### Table of density of states near the Fermi level and maximum atomic spin moment: films with (001) faces

The table below lists the density of states near the Fermi level and maximum atomic spin moment of 6 films with (001) faces, as calculated with PBE in VASP 6.6.1.

| crystal | crystal structure | film | DOS within 0.2 eV of the Fermi level (states/eV per atom) | max. spin moment of an atom (μB) |
|---|---|---|---|---|
| Co2Ir(001) | C2/c | 8.3 Å | 1.51 | 1.752 |
| MnFe2(001) | Fmmm | 12.1 Å | 1.24 | 2.314 |
| FeNi(001) | Cccm | 8.7 Å | 1.01 | 2.974 |
| Fe3Cu2(001) | – | 9 Å, Cu at the surface | 0.94 | 2.481 |
| Cr3Se4(001) | C2/m | 11.4 Å | 0.40 | 3.418 |
| CrGeTe2(001) | Pnnm | 4.1 Å | 0.26 | 3.673 |

No crystal in the table exceeds CrGeTe2(001) in maximum atomic spin moment, which reaches 3.673 μB there, and none falls below Co2Ir(001), at 1.752 μB. By and large, the maximum atomic spin moment falls as the density of states near the Fermi level rises in this table, so that a higher density of states near the Fermi level usually means a smaller maximum atomic spin moment. The tendency has exceptions. One is FeNi(001), which has a higher density of states near the Fermi level than Fe3Cu2(001) (1.01 states/eV per atom against 0.94 states/eV per atom) but a maximum atomic spin moment of 2.974 μB, larger than the 2.481 μB of Fe3Cu2(001).